The table holds calculated mean nearest-neighbour distance and bulk modulus of 12 crystals that contain aluminium. Method: r2SCAN+rVV10. Program: VASP 6.6.1.

| crystal | structure | mean nearest-neighbour distance (Å) | bulk modulus (GPa) |
|---|---|---|---|
| Al2Ru | I4/mmm | 2.582 | 187 |
| Al3Ir | Pmm2 | 2.652 | 167 |
| TaAlRu2 | Heusler | 2.659 | 266 |
| AlIr | CsCl type | 2.589 | 258 |
| AlNi | CsCl type | 2.474 | 178 |
| Al3Ir | Cu3Au type | 2.714 | 174 |
| AlRu | CsCl type | 2.580 | 229 |
| AlRh | CsCl type | 2.576 | 220 |
| AlN | P-6m2 | 1.806 | 110 |
| AlSb | zinc blende | 2.671 | 57 |
| Sc2AlInN4 | Cmmm | 2.170 | 216 |
| AlTlSe2 | I4/mcm | 2.604 | 35 |

The mean nearest-neighbour distance is largest for Al3Ir (Cu3Au type) (2.714 Å) and smallest for AlN (1.806 Å). No clear link between the bulk modulus and the mean nearest-neighbour distance appears here.